The formation energy, band gap and mean nearest-neighbour distance of crystals that contain nitrogen

The table below lists the calculated formation energy, band gap and mean nearest-neighbour distance of 8 crystals that contain nitrogen, obtained with PBEsol in VASP 6.6.1. Note on the columns: the mean atomic mass is derived from the formula, not from the calculations.

| crystal | structure | formation energy (eV/atom) | mean atomic mass (u) | band gap (eV) | mean nearest-neighbour distance (Å) |
|---|---|---|---|---|---|
| Ga3InN4 | Pm-3m | −0.0071 | 47.50 | 0.000 | 2.18 |
| ZnCd2WN4 | Pc | −0.1362 | 66.26 | 1.452 | 1.99 |
| LiH2N | Fddd | −0.5762 | 5.74 | 3.254 | 1.29 |
| YAlIn2N4 | Cmmm | −0.6441 | 50.19 | 0.470 | 2.20 |
| TaAlN2 | P-6 | −0.8807 | 58.99 | 0.000 | 2.05 |
| ScAl2Ga3N6 | Cm | −1.0670 | 32.68 | 2.727 | 1.93 |
| ZrTi2CrN4 | P2/m | −1.5393 | 36.87 | 0.000 | 2.11 |
| Zr4HfN5 | R-3m | −1.9770 | 61.34 | 0.000 | 2.26 |

The band gap and the mean nearest-neighbour distance tend to run counter to each other, with a larger band gap generally accompanied by a smaller mean nearest-neighbour distance. YAlIn2N4 does not fit this tendency: its band gap is larger than that of TaAlN2 (0.470 eV against 0.000 eV), yet its mean nearest-neighbour distance is larger (2.20 Å against 2.05 Å).